Table of minimum optical phonon frequency, elastic constant C11 and elastic constant C12 for crystals that contain zirconium

For 9 crystals that contain zirconium, the minimum optical phonon frequency, elastic constant C11 and elastic constant C12 were calculated with MACE-MPA-0 using MACE, and the results are collected in the table below.

\begin{tabular}{lrrrr}
\hline
crystal & structure & min. optical phonon at Γ (cm⁻¹) & C11 (GPa) & C12 (GPa) \\
\hline
Zr2Hf2C3N & R3m & 92.7 & 522.4 & 146.5 \\
ZrWC2 & P-6m2 & 136.8 & 496.7 & 193.3 \\
ZrVCN & P4/mmm & 129.0 & 462.9 & 213.9 \\
ZrHf2WN4 & P3m1 & 70.0 & 429.8 & 170.2 \\
Ba2ZrTiO6 & P4/mmm & -325.9 & 282.2 & 93.5 \\
ZrCrRu2 & P4/mmm & 98.2 & 264.8 & 164.3 \\
ZrTa & R-3m & -37.8 & 134.9 & 128.7 \\
Zr2InSi & P6\_3/mmc & 61.7 & 120.0 & 70.4 \\
Ba2ZrHfP4 & P4mm & 44.4 & 14.7 & 120.7 \\
\hline
\end{tabular}

- ZrWC2 tops the table for minimum optical phonon frequency with 136.8 cm⁻¹, while Ba2ZrTiO6 comes last with -325.9 cm⁻¹.
- Sorting the table by minimum optical phonon frequency shows the elastic constant C12 generally increasing as well, with some exceptions.
- For Zr2InSi and ZrTa the pattern is reversed: Zr2InSi has the higher minimum optical phonon frequency (61.7 cm⁻¹ vs -37.8 cm⁻¹) but the lower elastic constant C12 (70.4 GPa vs 128.7 GPa).
- Averaged over the 3 crystals that contain carbon, the minimum optical phonon frequency is 119.5 cm⁻¹. The remaining crystals average -14.9 cm⁻¹.

Phonon frequencies are tabulated with imaginary frequencies shown as negative values. A structure with at least one of these is not stable in this form.